### Computed maximum gap near the Fermi level and maximum atomic spin moment of point defects in crystals that contain oxygen

For 11 point defects in crystals that contain oxygen, the maximum gap near the Fermi level and maximum atomic spin moment were calculated with SCAN in GPAW. The results are given below. The crystal structures were relaxed with PBEsol before these calculations.

```
crystal    crystal structure                                      defect  max. gap near the Fermi level (eV)  max. spin moment of an atom (μB)
VPO5                    C2/m                 V vacancy, cell of 27 atoms                               1.618                             0.176
Ba2MnMoO6              Fm-3m                                     16.7% N                               0.551                             3.523
NbPO5                 P4/nmm                 P vacancy, cell of 27 atoms                               1.799                             0.745
ZnCdGe2O6                 R3                Zn vacancy, cell of 39 atoms                               2.614                             0.099
MnGeO3                   R-3                  In-doped, cell of 40 atoms                               1.166                             4.399
SrTiO3      cubic perovskite                                       25% V                               1.584                             0.788
Ba4Ta2O9              P6_3/m  Ba vacancy (site 3 of 3), cell of 29 atoms                               4.566                             0.162
Zr2TiGeO8                 Cm                                     12.5% N                               1.976                             0.286
GaInO3                   R3c                                      25% Cd                               1.927                             0.103
HfSi3O8                 C2/m                                     12.5% N                               2.315                             0.305
ScNbPb2O6               Amm2                                     16.7% N                               1.708                             0.280
```

The largest and smallest values of maximum atomic spin moment are found for In-doped MnGeO3 (4.399 μB) and the Zn vacancy in ZnCdGe2O6 (0.099 μB) respectively. There is an inverse tendency: where the maximum gap near the Fermi level is larger, the maximum atomic spin moment is usually smaller. Compare HfSi3O8 with 12.5% N and the V vacancy in VPO5: the maximum gap near the Fermi level is 2.315 eV for HfSi3O8 with 12.5% N and 1.618 eV for the V vacancy in VPO5, so HfSi3O8 with 12.5% N has the larger maximum gap near the Fermi level. Its maximum atomic spin moment is nevertheless larger, at 0.305 μB against 0.176 μB.